We calculated the ionisation energy, band gap and electron affinity of 8 films that contain indium with optB88-vdW, using SIESTA 5.4.2. The table collects the results. The geometries come from an earlier relaxation with PBEsol, not from the method used for the values.

| crystal | crystal structure | film | ionisation energy (eV) | band gap (eV) | electron affinity (eV) |
|---|---|---|---|---|---|
| Ga2InP3(010) | Imm2 | 5.9 Å | 5.4 | 0.2 | 5.1 |
| GaIn3N4(010) | Cm | 5.2 Å | 5.3 | 0.5 | 4.8 |
| InN(110) | zinc blende | 8.8 Å | 5.3 | 0.5 | 4.8 |
| AlGa3In2N6(10-10) | P31m | 14.8 Å | 5.6 | 1.3 | 4.2 |
| AlIn2As3(100) | I-4m2 | 4.2 Å | 5.2 | 1.6 | 3.6 |
| InBiS3(010) | P2_1/m | 7.7 Å | 5.7 | 1.8 | 4.0 |
| GaIn4P5(100) | Imm2 | 4.1 Å | 5.4 | 1.8 | 3.6 |
| GaIn2P3(11-20) | P3m1 | 4.1 Å | 5.4 | 1.8 | 3.6 |

- Averaged over the 3 crystals that contain nitrogen, the band gap is 0.8 eV. Over the remaining ones it is 1.4 eV.
- Crystals with a larger band gap mostly have a smaller electron affinity.
- AlIn2As3(100) and InBiS3(010) are one counterexample. The band gap of InBiS3(010) (1.8 eV) is larger than that of AlIn2As3(100) (1.6 eV), but the electron affinity of InBiS3(010) (4.0 eV) is larger than that of AlIn2As3(100) (3.6 eV).